### Calculated mean nearest-neighbour distance, effective electron mass and density of crystals of four elements

In the table below are the mean nearest-neighbour distance, effective electron mass and density of 14 crystals of four elements. These values were not taken from elsewhere but calculated by us with PBE in CP2K. We list the mean atomic mass only for reference, since it follows from the chemical formula and not from the calculations.

| crystal | mean nearest-neighbour distance (Å) | electron mass (mₑ) | mean atomic mass (u) | density (g/cm³) |
|---|---|---|---|---|
| Cd8Te3Se2S3 (Pm) | 2.67 | 0.1 | 96 | 5.1 |
| Zn3Hg2SeS4 (Imm2) | 2.43 | 0.1 | 80 | 5.7 |
| BaPb3Se2S2 (R-3m) | 3.09 | 0.2 | 123 | 6.7 |
| ScTaSn2O6 (P4/mmm) | 2.14 | 0.2 | 56 | 6.9 |
| MgCd2SnSe4 (Pmm2) | 2.67 | 0.3 | 85 | 4.2 |
| LuYAl2O6 (P-3m1) | 1.94 | 0.4 | 41 | 5.8 |
| Sr2BiAsO6 (I4/m) | 2.09 | 0.4 | 56 | 6.4 |
| Sr2ZrSi2O8 (P4bm) | 1.82 | 0.5 | 35 | 3.8 |
| ScInCu2O4 (C2/m) | 1.94 | 0.5 | 44 | 5.3 |
| Hf2SiGeO8 (I-4m2) | 1.77 | 0.6 | 49 | 7.1 |
| Al2GeSnO6 (R3) | 1.96 | 0.7 | 34 | 5.3 |
| TiGe2SnO8 (Cmmm) | 1.96 | 0.8 | 37 | 5.6 |
| LaYV2O8 (I-4m2) | 1.84 | 1.2 | 38 | 4.3 |
| K6CrIrF12 (R-3m) | 2.26 | 4.1 | 35 | 3.3 |

Looking across the table, the mean atomic mass and the effective electron mass mostly move in opposite directions, so that a higher mean atomic mass usually comes with a smaller effective electron mass. The comparison between LaYV2O8 and Sr2ZrSi2O8 runs the other way. Although the mean atomic mass of LaYV2O8 is higher, at 38 u against 35 u, its effective electron mass is larger, at 1.2 mₑ against 0.5 mₑ. Likewise, BaPb3Se2S2 does not follow the pattern when set beside Zn3Hg2SeS4. Its mean atomic mass is higher (123 u compared with 80 u), while its effective electron mass is larger (0.2 mₑ compared with 0.1 mₑ). Since PBE typically overestimates volumes slightly, the densities it gives are slightly lower than measured.